The table lists maximum gap near the Fermi level and maximum atomic spin moment for 13 point defects in crystals that contain sulfur. All values were calculated with PBEsol in VASP. These calculations start from structures relaxed with PBE.

```
crystal	crystal structure	defect	max. gap near the Fermi level (eV)	max. spin moment of an atom (μB)
Cu2ZnSnS4	I-42m	Zn-on-Sn antisite, cell of 32 atoms	0.393	0.000
Zn4SeS3	P3m1	Zn vacancy (site 2 of 4), cell of 31 atoms	1.613	0.000
Li2S	Immm	Li-on-S antisite, +3.6% biaxial strain in the (110) plane, cell of 24 atoms	0.865	0.044
RbLuSO	R3m	Rb interstitial, cell of 29 atoms	1.911	0.047
HfTiS4	Pc	Ti interstitial, cell of 25 atoms	0.519	0.049
SiGeS4	I-4	Bi-doped, cell of 30 atoms	1.386	0.129
PtSn2Se2S4	–	Sb-doped, sheet, cell of 27 atoms	1.006	0.130
LiAuS	Fddd	S-on-Au antisite, cell of 24 atoms	1.510	0.209
S	P3_221	Sb-doped, cell of 27 atoms	0.896	0.303
K2S	antifluorite	As-doped, cell of 24 atoms	1.276	0.325
Mg2C2S3O3	C2	N-doped, cell of 30 atoms	2.154	0.351
W2MoSeS5	–	Br-doped, sheet, cell of 27 atoms	1.289	0.364
Zr3PtS8	R-3m	O interstitial, cell of 25 atoms	0.331	1.025
```

In this set, the maximum gap near the Fermi level does not follow the maximum atomic spin moment in any clear way.